Band gaps across a set of crystals of space group P4_2/mnm that contain oxygen

The table below lists the band gaps of 9 crystals of space group P4_2/mnm that contain oxygen, which I calculated with r2SCAN in VASP 6.6.1. All structures had been relaxed with PBEsol first, and the calculations here were done on those. The mean atomic mass was not a result of the calculations but followed from the formula.

\begin{tabular}{lrr}
\hline
crystal & band gap (eV) & mean atomic mass (u) \\
\hline
GeO2 & 2.281 & 35 \\
MgNb2O6 & 2.606 & 34 \\
Be3B2O6 & 8.461 & 13 \\
BiO2 & 0.000 & 80 \\
WO2 & 0.000 & 72 \\
RuO2 & 0.000 & 44 \\
ZrO2 & 4.150 & 41 \\
CaTa2O6 & 3.111 & 55 \\
MoO2 & 0.000 & 43 \\
\hline
\end{tabular}

The band gap and the mean atomic mass tended to move in opposite directions: where the band gap was larger, the mean atomic mass was mostly lower. This did not hold for ZrO2 compared with MgNb2O6. With a larger band gap of 4.150 eV against 2.606 eV, ZrO2 still had a higher mean atomic mass, 41 u against 34 u.